# Fermi velocity, maximum atomic spin moment and density of states near the Fermi level, calculated for crystals that contain iron

Using PBE in SIESTA, the Fermi velocity, maximum atomic spin moment and density of states near the Fermi level were calculated for 19 crystals that contain iron, and the results are tabulated below. Structures come from an earlier relaxation with PBEsol. The mean atomic mass is not a calculated result but follows from the formula.

\begin{tabular}{lrrrr}
\hline
crystal & mean Fermi velocity (×10⁵ m/s) & max. spin moment of an atom (μB) & DOS within 0.2 eV of the Fermi level (states/eV per atom) & mean atomic mass (u) \\
\hline
FeCoPd2 (Heusler) & 2.13 & 3.184 & 1.55 & 82 \\
MnFeCoPd (Pmmm) & 2.67 & 2.920 & 1.44 & 69 \\
MnFeCo (Fmm2) & 2.45 & 2.289 & 1.41 & 57 \\
FeCoNi (Imm2) & 2.55 & 2.538 & 1.07 & 58 \\
FeCo (R-3m) & 2.93 & 2.472 & 1.07 & 57 \\
FeCoNi (I4mm) & 2.73 & 2.600 & 1.06 & 58 \\
FeCo2Ni (P-6m2) & 2.60 & 2.350 & 1.05 & 58 \\
FeCo3 (Cu3Au type) & 3.43 & 2.515 & 1.01 & 58 \\
FeCo2 (P-3m1) & 3.12 & 2.426 & 0.96 & 58 \\
FeCo2Pt (Pmmm) & 3.05 & 2.671 & 0.94 & 92 \\
FeCo2Ni (P4/mmm) & 3.19 & 2.594 & 0.87 & 58 \\
Fe2Pd (I4/mmm) & 3.54 & 2.761 & 0.80 & 73 \\
FeCoCuPd (Pmmm) & 3.05 & 3.019 & 0.80 & 71 \\
MnFeCo2 (Imm2) & 3.19 & 2.756 & 0.79 & 57 \\
FePd2Pt (Heusler) & 3.03 & 3.358 & 0.76 & 116 \\
Ga2FeCo (P4/mmm) & 2.71 & 0.583 & 0.73 & 64 \\
Fe2CoPd (P4/mmm) & 3.59 & 2.896 & 0.67 & 69 \\
FePd (P4/mmm) & 4.88 & 2.928 & 0.64 & 81 \\
ZnFeNi2 (Pmmm) & 3.97 & 2.675 & 0.63 & 60 \\
\hline
\end{tabular}

Of all the entries, FePd2Pt has the largest maximum atomic spin moment, at 3.358 μB. The smallest maximum atomic spin moment, 0.583 μB, is found for Ga2FeCo. On the whole, the mean atomic mass rises with the maximum atomic spin moment. Compare MnFeCo2 with Ga2FeCo: the maximum atomic spin moment is 2.756 μB against 0.583 μB, so larger for MnFeCo2, while the mean atomic mass of MnFeCo2 is lower, 57 u against 64 u. MnFeCoPd relative to FeCo2Pt is a further case. Its maximum atomic spin moment is larger (2.920 μB and 2.671 μB respectively), whereas its mean atomic mass is lower (69 u and 92 u respectively). FeCo2Pt and ZnFeNi2 have nearly the same maximum atomic spin moment (2.671 μB and 2.675 μB) but clearly different mean atomic mass: 92 u against 60 u.